This table collects calculated mean nearest-neighbour distance and band gap for 11 crystals that contain sulfur. The method throughout is AM05, and the program is Quantum ESPRESSO. The mean atomic mass needs no calculation of this kind, since it is fixed by the formula of each crystal. Not all crystals in this list are known to be makeable, and calculations like these cannot settle that. Some exist only on paper.

| crystal | mean nearest-neighbour distance (Å) | band gap (eV) | mean atomic mass (u) |
|---|---|---|---|
| ZnPbSeS (P4/mmm) | 2.79 | 0.00 | 95.90 |
| Zn3HgSeS3 (P3m1) | 2.37 | 0.77 | 71.49 |
| CaCu2S2 (I4/mmm) | 2.49 | 0.92 | 46.26 |
| Be3HgSeS3 (P3m1) | 2.17 | 1.27 | 50.35 |
| Mg2TeS (R3m) | 2.54 | 1.47 | 52.07 |
| ZnS (wurtzite) | 2.32 | 2.20 | 48.72 |
| CaS (rock salt) | 2.83 | 2.24 | 36.07 |
| MgS (rock salt) | 2.60 | 2.73 | 28.18 |
| CsLiS (P4/nmm) | 2.84 | 2.77 | 57.30 |
| Li8S3O (Pm-3m) | 2.25 | 2.98 | 13.97 |
| Li8SO3 (Pm-3m) | 2.10 | 3.26 | 11.30 |

- The largest band gap in the table belongs to Li8SO3 (3.26 eV). The smallest band gap belongs to ZnPbSeS (0.00 eV).
- As a rule, crystals with a higher mean atomic mass have a smaller band gap, though the tendency is not strict.
- One exception is CsLiS. Its mean atomic mass is higher than that of CaCu2S2 (57.30 u against 46.26 u), yet its band gap is larger (2.77 eV against 0.92 eV).